**Table of point defects in crystals that contain zinc with change in volume per atom, distance to the site's neighbours and density of states near the Fermi level**

The following table holds calculated change in volume per atom, distance to the site's neighbours and density of states near the Fermi level for 10 point defects in crystals that contain zinc. Quantum ESPRESSO was used with PBEsol for all of them.

| crystal | crystal structure | defect | change in volume (%) | mean distance to neighbours (Å) | DOS within 0.4 eV of the Fermi level (states/eV per atom) |
|---|---|---|---|---|---|
| YZn | CsCl type | Al-doped, cell of 32 atoms | 0.325 | 3.08 | 0.9 |
| MgZn2 | P6_3/mmc | 25% Li | −1.624 | 3.00 | 0.3 |
| TiZn2Pd | P4/mmm | 25% In | 6.252 | 2.88 | 0.7 |
| ZnAu5Pt6 | P-6m2 | 20% Ag | −0.314 | 2.81 | 0.5 |
| TiZnPd2 | P4/mmm | 25% Mn | −0.871 | 2.72 | 0.7 |
| Na2Zn2SbAs | P4mm | 12.5% Li | −0.400 | 2.67 | 0.1 |
| Zn4Ni3Cu | I4/mmm | 16.7% Ag, +1.6% biaxial strain in the (001) plane | 3.208 | 2.63 | 0.4 |
| MnZn | CsCl type | 25% Ga | −0.716 | 2.54 | 0.7 |
| Mg2ZnHgO4 | Pmmm | 25% Sb, +1% biaxial strain in the (100) plane | 5.717 | 2.39 | 0.1 |
| ZnCuO2 | P3m1 | 25% Ga | 0.834 | 1.88 | 0.6 |

There is no clear link between the change in volume per atom and the distance to the site's neighbours in this set.